Computed electron affinity, band gap and ionisation energy across films with (10-10) faces

Calculations with HSEsol in VASP gave the electron affinity, band gap and ionisation energy shown here. The set covers 8 films with (10-10) faces. Geometry relaxation was done separately, using PBEsol.

| crystal | crystal structure | film | electron affinity (eV) | band gap (eV) | ionisation energy (eV) |
|---|---|---|---|---|---|
| ZnSe(10-10) | wurtzite | 13.8 Å | 3.7 | 2.677 | 6.329 |
| In3Sb2As(10-10) | – | 12 Å, As at the surface | 4.1 | 1.071 | 5.217 |
| Pb3Te2Se(10-10) | P-3m1 | 15.5 Å | 4.0 | 0.906 | 4.926 |
| Si(10-10) | P6_3/mmc | 10.0 Å, H-capped | 3.6 | 1.437 | 4.993 |
| InSb(10-10) | – | 12 Å, Sb at the surface | 3.8 | 1.158 | 4.971 |
| InN(10-10) | wurtzite | 6.1 Å | 4.5 | 1.359 | 5.824 |
| SnC(10-10) | P6_3mc | 6.2 Å, H-capped | 2.1 | 3.097 | 5.180 |
| C(10-10) | P6_3/mmc | 10.8 Å, H-capped | 0.8 | 2.759 | 3.598 |

The band gap is largest for SnC(10-10) and smallest for Pb3Te2Se(10-10). The two values are 3.097 eV and 0.906 eV. In most cases, where the band gap is larger, the electron affinity is smaller.

The trend fails for InN(10-10) against Pb3Te2Se(10-10). Band gap: 1.359 eV and 0.906 eV. Electron affinity: 4.5 eV and 4.0 eV. The electron affinity of InN(10-10) is larger despite the larger band gap. Mean band gap: 1.196 eV for the 3 crystals that contain indium, 2.175 eV for the others.